**On the mean nearest-neighbour distance, minimum direct gap and effective electron mass of crystals of four elements**

For 13 crystals of four elements, the mean nearest-neighbour distance, minimum direct gap and effective electron mass were calculated with PBE using VASP, and the results are given in the following table.

```
crystal      structure  mean nearest-neighbour distance (Å)  minimum direct gap (eV)  electron mass (mₑ)
SiGeSn2O8           C2                                1.748                    2.621               0.522
AlGaSbAs            Cm                                2.541                    0.341               0.047
ZnHgPb6Se8        P2/m                                2.772                    0.769               0.177
CaZr8Pb7O24      Pm-3m                                2.260                    2.504               0.339
Rb3NaLi4S4       P-43m                                2.914                    2.275               0.353
Li4SiGeTe6          Cm                                2.618                    1.035               0.514
YGaH2O4             Pm                                1.438                    3.267               0.388
LiHf2BiO6       P4/mmm                                2.204                    2.571               0.458
Zn2Hg2SnS5        Imm2                                2.458                    1.239               0.410
TiGe2SnO6          R3m                                1.962                    1.846               1.348
ZnCdW2O8            P2                                1.906                    2.981               1.705
Cs2Cd2I3Cl3      P-4m2                                3.036                    0.748               0.149
Sc2InBN4            Cm                                1.790                    0.775               0.302
```

Crystals with a larger mean nearest-neighbour distance tended to have a smaller minimum direct gap. One exception was CaZr8Pb7O24, whose mean nearest-neighbour distance of 2.260 Å was larger than the 1.790 Å of Sc2InBN4, while its minimum direct gap, 2.504 eV, was larger than that of Sc2InBN4, 0.775 eV.

Another such case was found for Rb3NaLi4S4 and AlGaSbAs. Of the two, Rb3NaLi4S4 had the larger mean nearest-neighbour distance, at 2.914 Å compared with 2.541 Å for AlGaSbAs, but its minimum direct gap was larger, at 2.275 eV against 0.341 eV. The mean nearest-neighbour distance ranged from 1.438 Å for YGaH2O4 to 3.036 Å for Cs2Cd2I3Cl3.